For 9 crystals of two elements, the estimated Vickers hardness, longitudinal speed of sound and Debye temperature were calculated with MACE-MPA-0, using MACE, and are collected in the table below.

```
crystal             estimated Vickers hardness (GPa)  longitudinal speed of sound (km/s)  elastic Debye temperature (K)
GaAs (wurtzite)                                    5                                4.62                            290
Si3Sn (R-3m)                                       5                                5.63                            341
AlAs (zinc blende)                                 5                                6.05                            364
Si5Ge9 (R3m)                                       6                                5.60                            375
Si7Ge5 (Cm)                                        7                                6.19                            418
Si5Ge (C2/m)                                       7                                7.20                            492
Si11Ge (Pmm2)                                      7                                7.63                            524
GeC (wurtzite)                                    16                                7.55                            626
AlN (zinc blende)                                 18                               10.66                            908
```

The longitudinal speed of sound mostly follows the Debye temperature: crystals with a higher Debye temperature generally show a higher longitudinal speed of sound. Not every pair follows the tendency. Si5Ge9 has the higher Debye temperature (375 K, compared with 341 K for Si3Sn), yet its longitudinal speed of sound is lower (5.60 km/s, compared with 5.63 km/s).